A table of volume per atom and formation energy for crystals that contain selenium

Here are the volume per atom and formation energy I calculated for 11 crystals that contain selenium, using PBE+D3(BJ) as implemented in VASP.

| crystal | structure | volume per atom (Å³) | formation energy (eV/atom) |
|---|---|---|---|
| ZrSe2 | fluorite | 23.1 | −1.04 |
| Re4Se5S3 | P3m1 | 18.1 | −0.21 |
| ZrTa2PtSe8 | C2 | 21.8 | −0.73 |
| ReMo3Se4S4 | Pm | 18.4 | −0.69 |
| TaPtSe4 | C2/c | 21.4 | −0.49 |
| W2Mo2Te3Se5 | P3m1 | 21.4 | −0.42 |
| NbMo3Se2S6 | Pm | 18.2 | −0.95 |
| HfSnSeS3 | Cm | 23.1 | −0.99 |
| W3Se2S4 | Cm | 18.2 | −0.81 |
| Sn3Se4S2 | P-3m1 | 24.5 | −0.41 |
| Pt3SnSe2S6 | P3m1 | 19.3 | −0.44 |

Of all the crystals in the table, Sn3Se4S2 has the largest volume per atom, at 24.5 Å³, while Re4Se5S3 has the smallest, at 18.1 Å³. In this set of crystals, knowing the volume per atom tells you little about the formation energy. Although the volume per atom of Re4Se5S3 (18.1 Å³) is close to that of NbMo3Se2S6 (18.2 Å³), the two crystals are quite far apart in formation energy, with −0.21 eV/atom against −0.95 eV/atom.

Calculations of this kind don't show whether all of these crystals can actually be made, and some of them exist only on paper.